## Crystals that contain lithium: maximum zone-centre phonon frequency without LO shift and density

This report covers 18 crystals that contain lithium. Their maximum zone-centre phonon frequency without LO shift and density were obtained from PET-OMat-S calculations carried out with UPET.

| crystal | structure | max. phonon at Γ, no LO shift (cm⁻¹) | density (g/cm³) |
|---|---|---|---|
| Li3VTe4 | Pm-3m | 261 | 4.5 |
| LiPd | CsCl type | 366 | 7.0 |
| NaLi2P | Heusler | 339 | 1.9 |
| Li2PtCl6 | Fm-3m | 348 | 3.2 |
| LiIn | Fd-3m | 255 | 4.9 |
| Li3AuSe2 | Cmme | 510 | 4.0 |
| Li2PbPN | P4/mmm | 576 | 5.7 |
| Li4SiGeS6 | P1 | 568 | 2.2 |
| Li2TaNbS6 | R3 | 441 | 4.0 |
| Li2O | antifluorite | 525 | 2.0 |
| LiAg | CsCl type | 307 | 5.9 |
| LiCdAsO4 | I-4 | 762 | 4.1 |
| CaLiPb | P-6m2 | 321 | 5.3 |
| BaLi2Si4 | Ima2 | 488 | 2.6 |
| LiNbFeO4 | Imma | 654 | 4.3 |
| Li3La | Cu3Au type | 281 | 2.5 |
| LiPt | CsCl type | 424 | 13.1 |
| Li2PdO2 | Immm | 592 | 4.8 |

The maximum zone-centre phonon frequency without LO shift does not follow the density in any clear way across these crystals. Among these crystals, NaLi2P has the lowest density, 1.9 g/cm³, while LiPt has the highest density, 13.1 g/cm³.